This table covers 10 films with (100) faces. It shows the ionisation energy and minimum direct gap of each. The values were computed with r2SCAN+rVV10, using VASP. Before these calculations, the structures had been relaxed with r2SCAN.

```
crystal        crystal structure    film  ionisation energy (eV)  minimum direct gap (eV)
AlInAsP(100)              Pmn2_1   6.1 Å                    5.65                      1.0
Sn4PbSe5(100)             I4/mmm   8.5 Å                    4.65                      1.0
In3As2P(100)               I-4m2   8.5 Å                    5.23                      1.2
Cd2TeSe(100)              Pmn2_1   8.9 Å                    5.78                      1.8
SnPb2Se3(100)               Immm   4.3 Å                    4.92                      1.8
ThSeO(100)                P4/nmm  10.0 Å                    4.54                      1.8
TiO2(100)                 rutile   4.6 Å                    8.34                      3.6
ZrO2(100)               P4_2/nmc   3.6 Å                    6.44                      4.1
Al2O3(100)                  C2/m  22.9 Å                    7.09                      5.4
SiO2(100)               I4_1/amd   3.5 Å                    8.43                      6.0
```

The ionisation energy ranges from 4.54 eV to 8.43 eV. The low end is ThSeO(100). The high end is SiO2(100). Crystals with a higher ionisation energy mostly have a larger minimum direct gap as well. This is a tendency, not a strict rule.

An exception: AlInAsP(100) has an ionisation energy of 5.65 eV, above the 4.54 eV of ThSeO(100). Its minimum direct gap, 1.0 eV, is smaller than the 1.8 eV of ThSeO(100). The 4 crystals that contain selenium have a mean ionisation energy of 4.97 eV. The remaining crystals average 6.86 eV.